# Table of change in volume per atom, substitution energy and distance to the site's neighbours for gallium-doped crystals

I calculated change in volume per atom, substitution energy and distance to the site's neighbours for 7 gallium-doped crystals with SevenNet-0, using SevenNet. The results are collected in the table below.

| crystal | crystal structure | defect | change in volume (%) | substitution energy (eV) | mean distance to neighbours (Å) |
|---|---|---|---|---|---|
| Si2PbC3 | Imm2 | Ga-doped, cell of 30 atoms | 1.372 | 1.853 | 2.05 |
| In2SbAs | R3m | Ga-doped, cell of 28 atoms | -1.485 | -0.027 | 2.61 |
| Zr2AlN | P6_3/mmc | Ga-doped, cell of 32 atoms | -0.112 | -0.170 | 3.13 |
| WMoSi2Ge2 | Cmmm | Ga-doped, cell of 36 atoms | -0.013 | -0.124 | 2.69 |
| Mg3MoN4 | Pmn2_1 | Ga-doped, cell of 32 atoms | -0.808 | 1.149 | 2.00 |
| Al2Ru | P4/mmm | Ga-doped, cell of 24 atoms | 0.179 | 0.164 | 2.81 |
| Co2NiSi6 | P-3m1 | Ga-doped, cell of 36 atoms | 0.341 | 0.124 | 2.38 |

Crystals with a larger distance to the site's neighbours mostly have a lower substitution energy. Ga-doped Al2Ru and Ga-doped In2SbAs are an exception. Ga-doped Al2Ru has the larger distance to the site's neighbours (2.81 Å against 2.61 Å). Yet its substitution energy is higher, at 0.164 eV against -0.027 eV. I find the largest distance to the site's neighbours for Ga-doped Zr2AlN (3.13 Å) and the smallest for Ga-doped Mg3MoN4 (2.00 Å). Defect energies are for neutral defects, with atoms exchanged with the pure elements.